# Calculated elastic constant C12, effective electron mass and Debye temperature of crystals that contain magnesium

Calculations with r2SCAN, performed in VASP 6.6.1, provide the elastic constant C12, effective electron mass and Debye temperature of the 7 crystals that contain magnesium gathered in the following table.

| crystal | structure | C12 (GPa) | electron mass (mₑ) | elastic Debye temperature (K) |
|---|---|---|---|---|
| MgCd5SeS5 | P31m | 50.5 | 0.174 | 222 |
| KMgBiH6 | P3m1 | 5.2 | 0.771 | 189 |
| MgGeN2 | R3m | 94.2 | 0.156 | 597 |
| MgSn3C4N8 | R-3m | 42.5 | 0.556 | 346 |
| MgGeN2 | P3m1 | 104.1 | 0.159 | 620 |
| Mg2InAgSe4 | I-42m | 45.3 | 0.169 | 208 |
| MgHgGe2As4 | I-4 | 47.4 | 0.030 | 265 |

Among these crystals, KMgBiH6 has the largest effective electron mass, at 0.771 mₑ, while MgHgGe2As4 has the smallest, at 0.030 mₑ. The elastic constant C12 and the effective electron mass broadly move in opposite directions: where the elastic constant C12 is higher, the effective electron mass is usually smaller. Not every pair follows this pattern. Although MgGeN2 (P3m1) has a higher elastic constant C12 than MgHgGe2As4, 104.1 GPa versus 47.4 GPa, its effective electron mass of 0.159 mₑ is larger than that of MgHgGe2As4, which is 0.030 mₑ. For the 3 entries that contain germanium, the mean effective electron mass comes to 0.115 mₑ. The other entries average 0.418 mₑ.